# Crystals of four elements compared by mean nearest-neighbour distance and density

The table lists the mean nearest-neighbour distance and density of 15 crystals of four elements, calculated with r2SCAN in VASP. The mean atomic masses were not computed but derived from the formulas.

```
crystal     structure  mean nearest-neighbour distance (Å)  density (g/cm³)  mean atomic mass (u)
NaAuBrCl          R3m                               2.6268            4.831                    84
BaMgSe2O7        Ama2                               1.8500            4.973                    39
LaYAl2O6        I-42m                               1.9980            5.979                    38
NaCo2CuO4        C2/m                               1.9910            6.140                    34
TiNbSiGe         Cmm2                               2.5717            6.344                    60
Li4Ag2BiSb      P-4m2                               2.8755            6.364                    72
NbV2CN2          Amm2                               2.0365            6.493                    39
GaIn2SbN2        Imm2                               2.1555            6.532                    75
YAlIn2N4         Cmmm                               2.2036            6.929                    50
Ag2PbPBr         Cmmm                               2.5858            7.000                   107
Zr2Mo2SiC3     P6_3mc                               2.2641            7.056                    55
TaVPC           P-6m2                               2.2183            7.413                    69
MgPb2TeO6       Fm-3m                               2.1145            8.669                    66
W3MoSi7Ge        Pmm2                               2.5866            9.312                    76
InAu3BiSb        Cmmm                               2.8329           11.987                   173
```

The mean nearest-neighbour distance ranges from 1.8500 Å for BaMgSe2O7 to 2.8755 Å for Li4Ag2BiSb. Most crystals with a larger mean nearest-neighbour distance also have a higher mean atomic mass, with some exceptions. The trend does not always hold. TiNbSiGe has a larger mean nearest-neighbour distance than GaIn2SbN2 (2.5717 Å against 2.1555 Å), yet its mean atomic mass is lower: 60 u compared with 75 u.